**Table of transverse speeds of sound for crystals that contain chlorine**

This table holds calculated values of the transverse speeds of sound for 9 crystals that contain chlorine. The calculations were done in UPET 0.3.1 at the PET-OMat-S+D3(BJ) level. We should keep in mind that the mean atomic mass comes from the formula alone, not from the calculations.

```
crystal               mean atomic mass (u)  transverse speed of sound (km/s)
Rb2Au2I3Cl3 (P1)                       105                             0.807
CsRbPb2Cl6 (Pmn2_1)                     85                             1.357
CsNaPb2Cl6 (P4/mmm)                     78                             1.696
SrBiClO2 (Cmcm)                         73                             1.848
Cs2Ca2BrCl5 (I4/mmm)                    60                             2.107
LaYCl6 (P-6)                            55                             2.328
Sr3NCl3 (Pm-3m)                         55                             2.970
TiBrCl (P4/nmm)                         54                             2.967
Cs2NaAlCl6 (Fm-3m)                      53                             2.099
```

For the transverse speed of sound, the two extremes are Sr3NCl3, at 2.970 km/s, and Rb2Au2I3Cl3, at 0.807 km/s. There is a general tendency for the mean atomic mass to be lower in crystals whose transverse speed of sound is higher. Not every pair follows this. Although Sr3NCl3 has a higher transverse speed of sound than Cs2NaAlCl6 (2.970 km/s against 2.099 km/s), its mean atomic mass is higher (55 u against 53 u).